Using VASP 6.6.1 with r2SCAN, we calculated the lattice parameter a and band gap of 6 crystals of space group I2_12_12_1 that contain oxygen. The table summarizes the values. The mean atomic mass is taken from the formula of each crystal and was not calculated.

<table>
<tr><th>crystal</th><th>mean atomic mass (u)</th><th>a (Å)</th><th>band gap (eV)</th></tr>
<tr><td>InCuSiO4</td><td>38.6</td><td>6.555</td><td>0.0</td></tr>
<tr><td>LaTiNO2</td><td>46.6</td><td>5.615</td><td>1.6</td></tr>
<tr><td>LaGeNO2</td><td>51.5</td><td>5.483</td><td>0.4</td></tr>
<tr><td>LaZrNO2</td><td>55.2</td><td>5.882</td><td>2.7</td></tr>
<tr><td>Hf3SnO8</td><td>65.2</td><td>5.615</td><td>4.5</td></tr>
<tr><td>LaHfNO2</td><td>72.7</td><td>5.844</td><td>2.9</td></tr>
</table>

- The largest lattice parameter a in the table belongs to InCuSiO4 (6.555 Å), and the smallest belongs to LaGeNO2 (5.483 Å).
- Knowing the band gap of a crystal in this table says little about its lattice parameter a.
- Moving one element down its group does not change the lattice parameter a in one direction here: LaTiNO2 5.615 Å, LaZrNO2 5.882 Å, LaHfNO2 5.844 Å.